Data set of crystals of space group I4/mmm: bulk modulus and volume per atom

The table below gives bulk modulus and volume per atom for 14 crystals of space group I4/mmm, calculated with PBE using VASP 6.6.1.

\begin{tabular}{lrr}
\hline
crystal & bulk modulus (GPa) & volume per atom (Å³) \\
\hline
Ba2SnO4 & 95 & 17.1 \\
Hf2TiC3 & 238 & 11.8 \\
AlIn3 & 40 & 25.0 \\
BaCu2Se2 & 56 & 21.9 \\
SrCa2F6 & 74 & 14.9 \\
In & 35 & 27.5 \\
Ca2As & 39 & 27.7 \\
Be12Ni & 123 & 8.2 \\
BSb & 105 & 15.8 \\
YSc2N3 & 177 & 12.7 \\
Ca2Bi & 31 & 33.6 \\
Ba2HfO4 & 110 & 17.1 \\
SrGa2Pd2 & 63 & 20.8 \\
Ca2Sb & 35 & 32.0 \\
\hline
\end{tabular}

Across the table, a larger volume per atom tends to go with a lower bulk modulus. Ba2HfO4 and SrCa2F6 go against this tendency. Ba2HfO4 has the larger volume per atom of the two (17.1 Å³ against 14.9 Å³), yet its bulk modulus (110 GPa) is higher than that of SrCa2F6 (74 GPa). Of the crystals listed, Hf2TiC3 has the highest bulk modulus (238 GPa) and Ca2Bi the lowest (31 GPa).